The values in this table are shear modulus, elastic constant C13 and minimum optical phonon frequency for 10 crystals that contain cobalt, calculated in UPET 0.3.1 at the PET-OMat-S level.

| crystal | structure | shear modulus (GPa) | C13 (GPa) | min. optical phonon at Γ (cm⁻¹) |
|---|---|---|---|---|
| Co3Pt2Re3 | P-6m2 | 115 | 153.05 | 78.3 |
| Co5Ru3 | P-6m2 | 115 | 112.23 | 56.7 |
| VCo6Si3Ge3 | P6mm | 106 | 106.50 | −96.7 |
| Co7Pd3 | P3m1 | 80 | 106.75 | 41.3 |
| InCo6BiN2 | P4/mmm | 64 | 124.48 | 64.0 |
| Co2Ag | CdI2 type | 57 | 75.08 | 71.8 |
| CoNi2RuSi8 | P4/mmm | 49 | 135.92 | 145.0 |
| CoNi2RuSi8 | P4mm | 45 | 137.43 | 93.8 |
| CdCo3O4 | P-4m2 | 26 | 107.89 | 65.9 |
| YCoGe5 | P4/mmm | 26 | 57.97 | −61.5 |

On the whole, the elastic constant C13 rises along with the minimum optical phonon frequency: where the minimum optical phonon frequency is higher, the elastic constant C13 is usually higher too. The trend does not hold everywhere. Co2Ag has a higher minimum optical phonon frequency than Co5Ru3 (71.8 cm⁻¹ vs. 56.7 cm⁻¹), and still its elastic constant C13 (75.08 GPa) is lower than that of Co5Ru3 (112.23 GPa). CoNi2RuSi8 (P4/mmm) has the highest minimum optical phonon frequency, at 145.0 cm⁻¹, while VCo6Si3Ge3 has the lowest, at −96.7 cm⁻¹. Splitting the table helps here: the 3 crystals that contain ruthenium average 98.5 cm⁻¹ in minimum optical phonon frequency, the others 23.3 cm⁻¹.

Keep in mind that the phonon table reports imaginary frequencies as negative values. A structure that has one is not stable in this form.